Calculations with LDA, run in Quantum ESPRESSO, gave the minimum direct gap and longitudinal speed of sound of 10 crystals that contain aluminium, which are listed in the table. Unlike the other columns, the mean atomic mass did not come from the calculations. It followed directly from the formula.

| crystal | minimum direct gap (eV) | mean atomic mass (u) | longitudinal speed of sound (km/s) |
|---|---|---|---|
| ScAlO3 (R3c) | 4.9 | 24 | 9.064 |
| YScAlN3 (P3m1) | 1.3 | 34 | 8.719 |
| NbAlO4 (C2/c) | 2.8 | 31 | 8.515 |
| Al4P3N (P-43m) | 0.5 | 27 | 8.367 |
| Y2ScAlN4 (Cmmm) | 0.2 | 38 | 8.280 |
| Y2Al3GaN6 (P3m1) | 1.1 | 34 | 8.163 |
| Al3AsP2 (I-4m2) | 1.7 | 36 | 7.082 |
| Al3AsP2 (P3m1) | 2.4 | 36 | 7.079 |
| YAlIn2N4 (P2/m) | 1.0 | 50 | 6.778 |
| Al3As2P (I-4m2) | 1.7 | 44 | 6.408 |

Of the crystals in the table, ScAlO3 had the highest longitudinal speed of sound, at 9.064 km/s, and Al3As2P the lowest longitudinal speed of sound, at 6.408 km/s. On the whole, the mean atomic mass was lower where the longitudinal speed of sound was higher, although the tendency was not strict. The tendency did not hold for YScAlN3 and Al4P3N. Although the longitudinal speed of sound of YScAlN3 was higher (8.719 km/s, compared with 8.367 km/s), its mean atomic mass came out higher (34 u, compared with 27 u).